Below are 11 crystals of space group P2_1 that contain ruthenium. Their density, lattice parameter b and lattice parameter c come from calculations with PBE, run in VASP.

```
crystal,density (g/cm³),b (Å),c (Å)
NiRuSi2,7.280,4.65,4.606
CoRuSi2,7.328,4.61,4.612
Al2NiRu,6.640,4.74,4.759
NiRuSiGe,8.284,4.68,4.765
NiRuGe2,9.162,4.83,4.812
Ru2SiGe,9.003,4.82,4.826
GaRu2P,8.996,4.82,4.864
PdRuGe2,9.697,4.94,4.999
CoRuSn2,9.749,5.14,5.142
Ru2BSb,9.060,5.09,5.612
Ru2Sb2TeS,8.060,6.42,6.523
```

The largest lattice parameter b in this set belongs to Ru2Sb2TeS, and the smallest lattice parameter b belongs to CoRuSi2. Their values are 6.42 Å and 4.61 Å. Compare the columns for lattice parameter b and lattice parameter c. Where the lattice parameter b is larger, the lattice parameter c is mostly larger too. The tendency does not hold everywhere. Take NiRuGe2 and GaRu2P. The lattice parameter b of NiRuGe2 is 4.83 Å and that of GaRu2P is 4.82 Å, so NiRuGe2 has the larger lattice parameter b. Even so, the lattice parameter c of NiRuGe2 is smaller than that of GaRu2P, 4.812 Å compared with 4.864 Å. Averaged over the 4 crystals that contain silicon, the lattice parameter b is 4.69 Å. Averaged over all other crystals, it is 5.14 Å.